### Poisson's ratio, density and elastic constant C11 for a set of crystals of space group R3m that contain ruthenium

Below are calculated Poisson's ratio, density and elastic constant C11 for 11 crystals of space group R3m that contain ruthenium. The calculations used PET-OMat-S and ran in UPET 0.3.1.

<table>
<tr><th>crystal</th><th>Poisson's ratio</th><th>density (g/cm³)</th><th>C11 (GPa)</th></tr>
<tr><td>CoIr2Ru2</td><td>0.24</td><td>15.758</td><td>557.08</td></tr>
<tr><td>Co2RhRu2</td><td>0.23</td><td>10.988</td><td>424.11</td></tr>
<tr><td>CoRu3Mo3</td><td>0.33</td><td>10.815</td><td>391.21</td></tr>
<tr><td>Co3NiRu</td><td>0.28</td><td>9.617</td><td>375.59</td></tr>
<tr><td>Ti2Al3PtRu4</td><td>0.28</td><td>9.131</td><td>344.03</td></tr>
<tr><td>Nb3V3Ru2</td><td>0.35</td><td>8.599</td><td>299.46</td></tr>
<tr><td>Sc3HfRu8</td><td>0.38</td><td>9.479</td><td>285.24</td></tr>
<tr><td>Co2NiRuSi8</td><td>0.36</td><td>5.138</td><td>204.55</td></tr>
<tr><td>Zr2FeRuSe2</td><td>0.24</td><td>7.723</td><td>200.32</td></tr>
<tr><td>Ni2PdRu2Si10</td><td>0.42</td><td>5.330</td><td>176.33</td></tr>
<tr><td>Al5NiRu</td><td>0.35</td><td>4.760</td><td>162.32</td></tr>
</table>

At the top for density stands CoIr2Ru2, with 15.758 g/cm³. At the bottom stands Al5NiRu, with 4.760 g/cm³. The elastic constant C11 and the density tend to rise together. Where the elastic constant C11 is higher, the density is usually higher too. Ti2Al3PtRu4 and Sc3HfRu8 go against the trend. The elastic constant C11 is 344.03 GPa for Ti2Al3PtRu4 and 285.24 GPa for Sc3HfRu8. But the density is 9.131 g/cm³ for Ti2Al3PtRu4 and 9.479 g/cm³ for Sc3HfRu8, so it is lower for Ti2Al3PtRu4. On average, the density is 6.211 g/cm³ for the 4 crystals that contain nickel, and 10.356 g/cm³ for the others.